This page collects the minimum direct gaps of 9 crystals that contain calcium, as calculated with revPBE in GPAW. For the structures, we used geometries relaxed with PBE. The mean atomic mass is not a calculated result. It follows directly from the chemical formula.

```
crystal             mean atomic mass (u)  minimum direct gap (eV)
Ca4LiGaAs4 (Cm)                     53.7                     0.30
BaCaZr2O6 (Imm2)                    45.6                     3.75
BaCaZr2O6 (P4/mmm)                  45.6                     3.57
CaSnF6 (R-3)                        34.1                     5.56
Ca3Ti2SnO9 (Cm)                     31.9                     3.02
CaClF (P6_3/mmc)                    31.5                     5.71
Ca2ScNbO6 (I4/m)                    31.4                     3.24
CaTiSO2 (P4/mmm)                    30.4                     1.36
CaMgSO (Pmmm)                       28.1                     0.71
```

Knowing the minimum direct gap of a crystal in this table tells one little about its mean atomic mass. The minimum direct gap is largest for CaClF and smallest for Ca4LiGaAs4, at 5.71 eV and 0.30 eV respectively.